# Calculated net spin moment per atom, surface energy and work function of films with (010) faces

Values: net spin moment per atom, surface energy and work function of 6 films with (010) faces, obtained from r2SCAN calculations run in VASP 6.6.1.

```
crystal        crystal structure    film  net moment per atom (μB)  surface energy (J/m²)  work function (eV)
InMoO4(010)                 Cmmm   6.8 Å                     0.167                   0.72                 5.1
HfVO4(010)                  Cmmm  13.2 Å                     0.167                   0.88                 5.3
TiRuO4(010)                 Cmmm   9.9 Å                     0.332                   0.77                 5.9
HfTiCrN3(010)               Imm2   8.6 Å                     0.403                   1.29                 2.8
Nb2CrCN2(010)               Imm2   6.5 Å                     0.438                   1.37                 3.4
Fe6Co5Ni(010)               Cmmm  17.8 Å                     2.315                   2.53                 4.8
```

The net spin moment per atom mostly rises with the surface energy: a higher surface energy tends to come with a larger net spin moment per atom. The trend fails for HfVO4(010) against TiRuO4(010). With the higher surface energy (0.88 J/m² against 0.77 J/m²), HfVO4(010) has the smaller net spin moment per atom (0.167 μB against 0.332 μB). Mean net spin moment per atom: 0.222 μB for the 3 crystals that contain oxygen, 1.052 μB for the rest.